Calculated substitution energy and distance to the site's neighbours for point defects in crystals that contain aluminium

Using UPET with PET-MAD-S 1.6, we calculated the substitution energy and distance to the site's neighbours of 17 point defects in crystals that contain aluminium. The table summarises these values.

\begin{tabular}{lrrrr}
\hline
crystal & crystal structure & defect & substitution energy (eV) & mean distance to neighbours (Å) \\
\hline
AlN & P6\_3/mmc & Ge-doped, cell of 32 atoms & 3.652 & 1.9627 \\
Ga3AlAs4 & Pmm2 & In-doped, cell of 32 atoms & 0.255 & 2.6021 \\
Zr2Al4C5 & R-3m & B-doped, cell of 33 atoms & 2.474 & 2.0654 \\
NbAl3 & I4/mmm & Ge-doped, cell of 36 atoms & 0.415 & 2.8284 \\
Al4GaAs5 & Imm2 & Si-doped, cell of 30 atoms & 1.913 & 2.4021 \\
Zr5Al2C3 & R-3m & Hf-doped, cell of 30 atoms & -0.054 & 2.2616 \\
LaAlNi4 & P-6m2 & Sn-doped, cell of 36 atoms & 0.761 & 2.5442 \\
Al3In & I4/mmm & Sn-doped, cell of 32 atoms & 0.525 & 3.0673 \\
TiTaAl4 & Amm2 & W-doped, cell of 36 atoms & 0.722 & 2.8056 \\
LaAlTe3 & I-4m2 & Ba-doped, cell of 25 atoms & 0.463 & 3.3455 \\
TiAlRu2 & Heusler & Si-doped, cell of 32 atoms & -0.658 & 2.5736 \\
Sc5AlN6 & C2/m & Hf-doped, cell of 24 atoms & -0.069 & 2.1983 \\
Al3InSb2AsP & Pmm2 & Te-doped, cell of 32 atoms & 0.101 & 2.7841 \\
AlAg & P2/m & Zn-doped, cell of 32 atoms & -0.022 & 2.8506 \\
AlCu & C2/m & Zn-doped, cell of 30 atoms & 0.223 & 2.7125 \\
Al4Ga2As5P & Cm & Sn-doped, cell of 36 atoms & 2.668 & 2.5748 \\
AlPt3 & Cu3Au type & Cd-doped, cell of 32 atoms & 1.893 & 2.8240 \\
\hline
\end{tabular}

The substitution energy ranges from −0.658 eV for Si-doped TiAlRu2 up to 3.652 eV for Ge-doped AlN. We find no clear connection between the substitution energy and the distance to the site's neighbours in these crystals.